# Point defects in crystals that contain oxygen: calculated gap between filled and empty levels, maximum shift of a host atom, defect formation energy and outward shift of the neighbours

We calculated the gap between filled and empty levels, maximum shift of a host atom, defect formation energy and outward shift of the neighbours of 7 point defects in crystals that contain oxygen using PBEsol as implemented in the unnamed plane-wave code, and the results are collected in the following table.

```
crystal    crystal structure                                     defect  gap between filled and empty levels (eV)  max. shift of a host atom (Å)  defect formation energy (eV)  mean outward shift of neighbours (Å)
Cd2SnO4                 Pbam               Sn vacancy, cell of 27 atoms                                       0.0                            0.3                        11.043                                   0.2
SiGeSn2O8                 P2        Ge-on-Si antisite, cell of 48 atoms                                       2.0                            0.1                         2.951                                   0.1
BaInBO3F2              P-62c                B vacancy, cell of 47 atoms                                       0.0                            0.4                        10.720                                   0.1
SrHfO3                  Pnma  O vacancy (site 1 of 2), cell of 39 atoms                                       0.7                            0.1                         6.757                                   0.0
Ba2ZrSnO6              Fm-3m        Sn-on-Zr antisite, cell of 40 atoms                                       2.9                            0.0                         5.601                                   0.0
Zr3GeO8                I-42m  O vacancy (3-fold site), cell of 47 atoms                                       1.1                            0.2                         6.076                                   0.0
TaNbAl2O8                 Cm  O vacancy (site 4 of 8), cell of 35 atoms                                       0.9                            0.1                         6.290                                   0.0
```

Averaged over the 3 crystals that contain tin, the gap between filled and empty levels is 1.6 eV, compared with 0.7 eV for the others. A smaller gap between filled and empty levels is mostly found in crystals whose defect formation energy is higher. Not all pairs follow the trend. For the Sn-on-Zr antisite in Ba2ZrSnO6, the defect formation energy is higher than for the Ge-on-Si antisite in SiGeSn2O8 (5.601 eV against 2.951 eV), while the gap between filled and empty levels of the Sn-on-Zr antisite in Ba2ZrSnO6 (2.9 eV) is larger than that of the Ge-on-Si antisite in SiGeSn2O8 (2.0 eV). The defects are neutral. Their energies refer to the exchange of atoms with the pure elements.